Calculated densities of states near the Fermi level for crystals that contain zirconium

Calculations with LDA in CP2K gave the densities of states near the Fermi level for 10 crystals that contain zirconium, which are tabulated below. The crystal structures had been relaxed with PBEsol before these calculations. Unlike the other columns, the mean atomic mass was derived from the formula rather than calculated.

```
crystal    structure  DOS within 0.2 eV of the Fermi level (states/eV per atom)  mean atomic mass (u)
ZrTiC2          Pmmn                                                      0.144                    41
ZrTiSi4         Amm2                                                      0.228                    42
ZrTiSi2       P2_1/m                                                      0.289                    49
ZrNiSi2       Pmn2_1                                                      0.284                    52
Zr2CN         P4/mmm                                                      0.249                    52
ZrCoNiSi2      I-4m2                                                      0.738                    53
ZrSi            Pnma                                                      0.261                    60
ZrVNi4          C2/m                                                      0.610                    63
Zr2InC      P6_3/mmc                                                      0.290                    77
ZrCu              Cm                                                      1.002                    77
```

A higher mean atomic mass was, as a rule, accompanied by a higher density of states near the Fermi level. One deviation concerned ZrSi and ZrTiSi2. Although ZrSi had the higher mean atomic mass, with 60 u against 49 u, its density of states near the Fermi level (0.261 states/eV per atom) was lower than that of ZrTiSi2 (0.289 states/eV per atom). Despite a similar mean atomic mass, 52 u for Zr2CN and 53 u for ZrCoNiSi2, their density of states near the Fermi level differed markedly, at 0.249 states/eV per atom and 0.738 states/eV per atom.